The density, band gap and mean nearest-neighbour distance of 8 crystals of space group I-42m were computed with r2SCAN in the unnamed plane-wave code. The table collects the results.

| crystal | density (g/cm³) | band gap (eV) | mean nearest-neighbour distance (Å) |
|---|---|---|---|
| Li4CuAg3S4 | 4.41 | 0.53 | 2.4985 |
| MgZn3O4 | 5.01 | 1.84 | 1.9667 |
| MgAg2GeTe4 | 5.34 | 0.34 | 2.6875 |
| Zn2AlAgO4 | 5.65 | 0.77 | 1.8909 |
| Ga2TlCuTe4 | 5.81 | 0.00 | 2.6898 |
| SrCaSn2O6 | 5.95 | 2.81 | 2.1425 |
| BaCaSn2O6 | 6.36 | 2.39 | 2.1704 |
| CdAu2SnTe4 | 7.08 | 0.00 | 2.7594 |

The mean nearest-neighbour distance tends to be smaller in crystals whose band gap is larger. SrCaSn2O6 and Zn2AlAgO4 go against this tendency. The band gap of SrCaSn2O6 is larger (2.81 eV against 0.77 eV), yet its mean nearest-neighbour distance is larger (2.1425 Å against 1.8909 Å). The mean band gap is 1.95 eV over the 4 crystals that contain oxygen and 0.22 eV over the remaining ones.